**Calculated density of states near the Fermi level and distance to the site's neighbours for arsenic-doped crystals**

For 11 arsenic-doped crystals, the density of states near the Fermi level and distance to the site's neighbours were calculated with PBEsol using the unnamed code, and the table gives the results.

```
crystal    crystal structure                      defect  DOS within 0.4 eV of the Fermi level (states/eV per atom)  mean distance to neighbours (Å)
W3Si5Ge                 Fmm2  As-doped, cell of 27 atoms                                                       0.18                            2.660
CoNi2Si6                Immm  As-doped, cell of 36 atoms                                                       0.20                            2.358
SiGeSn2                 P3m1  As-doped, cell of 32 atoms                                                       0.21                            2.697
Ir3S8                    R-3  As-doped, cell of 33 atoms                                                       0.24                            2.411
Ta2WMoP4                Amm2  As-doped, cell of 24 atoms                                                       0.34                            2.537
MgCu2O3                 Pmmn  As-doped, cell of 48 atoms                                                       0.36                            2.355
NbSiC2                  P3m1  As-doped, cell of 36 atoms                                                       0.38                            2.457
PtSe                P4_2/mmc  As-doped, cell of 32 atoms                                                       0.42                            2.402
ReMoTe2S2               Imm2  As-doped, cell of 24 atoms                                                       0.45                            2.484
Sc2BiP              P6_3/mmc  As-doped, cell of 32 atoms                                                       0.54                            2.820
PdSe2                   Pa-3  As-doped, cell of 24 atoms                                                       0.55                            2.506
```

Across the table, the distance to the site's neighbours says little about the density of states near the Fermi level. As-doped Ir3S8 and As-doped PtSe have nearly the same distance to the site's neighbours, 2.411 Å and 2.402 Å, but clearly different densities of states near the Fermi level: 0.24 states/eV per atom and 0.42 states/eV per atom.